For 20 crystals that contain oxygen, the formation energy, mean nearest-neighbour distance and band gap were calculated with PBE in VASP 6.6.1. The results are given below.

```
crystal     structure  formation energy (eV/atom)  mean nearest-neighbour distance (Å)  band gap (eV)
Sc4Sb2O        I4/mmm                       -1.42                                2.524            0.0
GdBi2BrO4      P4/mmm                       -1.99                                2.440            1.1
HfGe2SnO6      P4/mmm                       -1.59                                2.196            1.4
SrCaHf2O6        Cmmm                       -3.37                                2.177            3.7
Ba2TiVO6       P4/mmm                       -2.90                                2.148            0.0
BaLiPrTeO6      F-43m                       -2.21                                2.133            0.0
LuSc2BiO6         R32                       -2.83                                2.131            1.8
Ta3NbO8        P4/mmm                       -2.32                                2.124            0.0
Mn3IrO          P-4m2                       -0.48                                2.109            0.0
NbAg2AuO4       P-6m2                       -0.84                                2.099            0.0
KSc2TaO6         P4mm                       -2.86                                2.086            1.9
Zr2HfTiO8        C222                       -3.37                                2.024            2.9
NbO2         I4_1/amd                       -2.55                                2.017            0.0
WO2          P4_2/mnm                       -1.85                                1.985            0.0
Cr2TeO6      P4_2/mnm                       -1.56                                1.971            0.0
MgCo3O4            Cm                       -1.15                                1.969            0.2
BaMgTi2O6        Pmm2                       -2.94                                1.965            2.6
MgCu3O4            Cm                       -0.95                                1.954            0.0
Co2WMoO8           P2                       -1.63                                1.892            0.0
KNa7B4O10          P1                       -2.08                                1.743            3.7
```

Across the table, Sc4Sb2O is at the top end of the mean nearest-neighbour distance range with 2.524 Å, and KNa7B4O10 is at the bottom end with 1.743 Å. In this set, the mean nearest-neighbour distance does not follow the formation energy in any clear way.